Calculated values of maximum shift of a host atom and outward shift of the neighbours across point defects in crystals that contain arsenic

For 14 point defects in crystals that contain arsenic, the maximum shift of a host atom and outward shift of the neighbours were calculated with PET-OMat-S+D3(BJ) using UPET 0.3.1, and the results are collected in the table below.

| crystal | crystal structure | defect | max. shift of a host atom (Å) | mean outward shift of neighbours (Å) |
|---|---|---|---|---|
| Al2GaAs3 | P3m1 | As vacancy (next to 3 Al and 1 Ga), +1% biaxial strain in the (0001) plane, cell of 53 atoms | 0.551 | -0.21 |
| Ga3In3As5P | P3m1 | In vacancy (site 3 of 3), cell of 35 atoms | 0.519 | -0.47 |
| AlGa4As5 | R3m | Ga vacancy (site 1 of 4), cell of 39 atoms | 0.397 | -0.24 |
| B2SbAs | P-4m2 | B vacancy, cell of 31 atoms | 0.217 | -0.09 |
| Ga3SbAsP | Imm2 | P-on-Sb antisite, cell of 30 atoms | 0.217 | -0.20 |
| Al2AsP | P3m1 | As vacancy (site 3 of 3), cell of 47 atoms | 0.208 | -0.20 |
| AsPS3 | P2_1/c | P-on-S antisite (site 2 of 3), cell of 40 atoms | 0.181 | -0.10 |
| AlInSbAs | R3m | Sb-on-As antisite, −1.2% biaxial strain in the (0001) plane, cell of 28 atoms | 0.171 | 0.14 |
| Al6As5P | Cm | Al-on-As antisite (site 2 of 3), cell of 36 atoms | 0.137 | 0.11 |
| AlGa3As3P | Pm | Ga-on-P antisite, cell of 32 atoms | 0.102 | 0.07 |
| In2AsP | R3m | As-on-P antisite, cell of 28 atoms | 0.070 | 0.07 |
| CdGeAs2 | I-42d | Ge-on-As antisite, cell of 32 atoms | 0.065 | -0.04 |
| LiMgAs | half-Heusler | Mg-on-Li antisite, cell of 24 atoms | 0.064 | 0.00 |
| GaAlAs2 | P-4m2 | Al-on-Ga antisite, cell of 32 atoms | 0.008 | -0.01 |

In terms of maximum shift of a host atom, the extremes are the As vacancy in Al2GaAs3 (0.551 Å) and the Al-on-Ga antisite in GaAlAs2 (0.008 Å). As a rule, though not in every case, the maximum shift of a host atom is smaller where the outward shift of the neighbours is larger. The tendency does not hold for the Sb-on-As antisite in AlInSbAs and the Al-on-Ga antisite in GaAlAs2. The outward shift of the neighbours is 0.14 Å for the Sb-on-As antisite in AlInSbAs and -0.01 Å for the Al-on-Ga antisite in GaAlAs2, while the maximum shift of a host atom is 0.171 Å and 0.008 Å respectively, so the maximum shift of a host atom of the Sb-on-As antisite in AlInSbAs is larger. Averaged over the 6 crystals that contain gallium, the maximum shift of a host atom is 0.299 Å. The remaining crystals average 0.139 Å.